Ionisation energy, electron affinity and minimum direct gap across films that contain titanium

The table below lists the ionisation energy, electron affinity and minimum direct gap of 7 films that contain titanium, all calculated with revPBE in SIESTA 5.4.2. These calculations start from structures that had already been relaxed with PBEsol.

| crystal | crystal structure | film | ionisation energy (eV) | electron affinity (eV) | minimum direct gap (eV) |
|---|---|---|---|---|---|
| TiGe2O6(001) | C2 | 17.3 Å | 8.1 | 4.483 | 3.70 |
| Li2TiO3(010) | C2/c | 8.6 Å | 6.2 | 4.027 | 2.17 |
| TiWO4(100) | Imm2 | 4.0 Å | 4.1 | 3.667 | 0.57 |
| HfTiO4(010) | P2_12_12 | 5.1 Å | 6.4 | 3.378 | 3.06 |
| ZrTiO4(100) | C2/m | 5.1 Å | 5.4 | 3.099 | 2.43 |
| CdTiO3(10-11) | R-3 | 8.7 Å | 5.7 | 2.933 | 2.83 |
| La2MgTiO6(010) | P2_1/c | 11.1 Å | 5.5 | 2.548 | 3.05 |

The minimum direct gap ranges from 0.57 eV for TiWO4(100) up to 3.70 eV for TiGe2O6(001). On the whole, the minimum direct gap follows the ionisation energy: where the ionisation energy is higher, the minimum direct gap tends to be larger too. The tendency does not hold for Li2TiO3(010) and La2MgTiO6(010). Although the ionisation energy of Li2TiO3(010) is higher (6.2 eV against 5.5 eV), its minimum direct gap is smaller than that of La2MgTiO6(010) (2.17 eV against 3.05 eV).